The density of states near the Fermi level, distance to the site's neighbours and change in volume per atom of point defects in crystals that contain bismuth from calculation

Using VASP 6.6.1 and PBEsol, we determined the density of states near the Fermi level, distance to the site's neighbours and change in volume per atom of 12 point defects in crystals that contain bismuth. The table summarizes these results.

| crystal | crystal structure | defect | DOS within 0.4 eV of the Fermi level (states/eV per atom) | mean distance to neighbours (Å) | change in volume (%) |
|---|---|---|---|---|---|
| NiBi | NiAs type | 6.25% Sb | 0.61 | 2.6142 | -0.7 |
| CuBiTeO | P4/nmm | Pt-doped, cell of 32 atoms | 0.18 | 2.7307 | 0.6 |
| NaBi | P4/mmm | Ge-doped, cell of 32 atoms | 0.36 | 3.3501 | -0.6 |
| ZnSiBiAs | R3m | P-doped, cell of 28 atoms | 0.08 | 2.3158 | -0.8 |
| PtBiSb | R3 | Pb-doped, cell of 24 atoms | 0.34 | 2.8006 | 0.7 |
| InAu2SnBi2 | R3m | 12.5% As | 0.41 | 2.7771 | -1.9 |
| InBi | P4/nmm | 6.25% Ge | 0.36 | 3.4217 | -0.3 |
| GaInBi2 | P-4m2 | 25% Zn | 0.38 | 3.3751 | -0.8 |
| Nb3Bi | Pm-3n | Cd-doped, cell of 32 atoms | 0.96 | 2.9455 | -0.3 |
| LiBi | P4/mmm | Ag-doped, cell of 32 atoms | 0.33 | 3.1077 | -1.6 |
| Lu2AgIrBi2 | R3m | Zn-doped, cell of 24 atoms | 0.22 | 2.9109 | 0.0 |
| Li4CuAgBi2 | R3m | 12.5% Sn | 0.09 | 2.9623 | -1.6 |

Within this set of crystals, the density of states near the Fermi level showed no clear dependence on the distance to the site's neighbours. The largest distance to the site's neighbours in the table was found for InBi with 6.25% Ge, at 3.4217 Å, and the smallest for P-doped ZnSiBiAs, at 2.3158 Å.